Using VASP 6.6.1 with PBE+rVV10L, the work function and maximum atomic spin moment were calculated for 7 films with (100) faces. The table below shows what came out. The atomic positions and cell shapes come from an earlier relaxation with PBEsol.

```json
[
  {"crystal": "VPd3(100)", "crystal structure": "I4/mmm", "film": "7.6 Å", "work function (eV)": 4.83, "max. spin moment of an atom (μB)": 1.3},
  {"crystal": "Fe4Ni(100)", "crystal structure": "–", "film": "12 Å, Fe at the surface", "work function (eV)": 4.24, "max. spin moment of an atom (μB)": 2.8},
  {"crystal": "VNi4Si2Ge(100)", "crystal structure": "–", "film": "9 Å, V at the surface", "work function (eV)": 4.23, "max. spin moment of an atom (μB)": 1.7},
  {"crystal": "FeCo(100)", "crystal structure": "Cmmm", "film": "8.4 Å", "work function (eV)": 4.22, "max. spin moment of an atom (μB)": 2.9},
  {"crystal": "Fe3NiRu(100)", "crystal structure": "–", "film": "12 Å, Ru at the surface", "work function (eV)": 4.81, "max. spin moment of an atom (μB)": 2.5},
  {"crystal": "Ni3PdPt2(100)", "crystal structure": "–", "film": "8 Å, Pt at the surface", "work function (eV)": 5.47, "max. spin moment of an atom (μB)": 0.8},
  {"crystal": "Ni5Pd(100)", "crystal structure": "–", "film": "8 Å, Ni at the surface", "work function (eV)": 4.63, "max. spin moment of an atom (μB)": 0.8}
]
```

Of all the crystals in the table, Ni3PdPt2(100) has the largest work function, at 5.47 eV, and FeCo(100) has the smallest work function, at 4.22 eV. As a rule, crystals with a larger maximum atomic spin moment have a smaller work function, though the rule does not hold in every case. We can see an exception when we compare VPd3(100) with Ni5Pd(100). VPd3(100) has the larger maximum atomic spin moment (1.3 μB against 0.8 μB), and yet its work function of 4.83 eV is larger than the 4.63 eV of Ni5Pd(100).